Computed with r2SCAN (VASP): maximum zone-centre phonon frequency without LO shift, Debye temperature and heat capacity at 300 K for 18 crystals of two elements.

```
crystal,structure,"max. phonon at Γ, no LO shift (cm⁻¹)",elastic Debye temperature (K),isobaric heat capacity at 300 K (J/(K·mol of atoms))
InPd3,Cu3Au type,196,261.4,25.3
MgSe,zinc blende,274,264.1,23.0
AlMo,Cmmm,368,490.1,22.9
MnSi,CsCl type,372,673.2,22.6
Al2Ru,Fddd,477,593.5,21.6
TiSe,WC type,285,479.4,23.2
CaF2,Pnma,428,464.8,22.3
VGa,P4/mmm,294,442.7,23.8
Mg2Ge,Pnma,302,361.2,24.1
ZrO2,P2_1/c,749,582.6,18.9
TiN,P6_3/mmc,639,713.8,18.7
Al2O3,C2/m,848,887.3,15.8
TaPt,P4/mmm,161,335.0,24.8
FeSi,CsCl type,340,668.5,21.1
Si7C,Amm2,630,701.4,19.1
ZrSe,WC type,235,405.4,23.7
CoSi,P2_13,446,666.0,21.3
InCu3,Cu3Au type,208,293.4,25.2
```

Where the heat capacity at 300 K is higher, the maximum zone-centre phonon frequency without LO shift is mostly lower. One exception is CaF2. Its heat capacity at 300 K is higher than that of FeSi (22.3 J/(K·mol of atoms) vs 21.1 J/(K·mol of atoms)), but its maximum zone-centre phonon frequency without LO shift is higher (428 cm⁻¹ vs 340 cm⁻¹). The highest heat capacity at 300 K belongs to InPd3 (25.3 J/(K·mol of atoms)) and the lowest to Al2O3 (15.8 J/(K·mol of atoms)).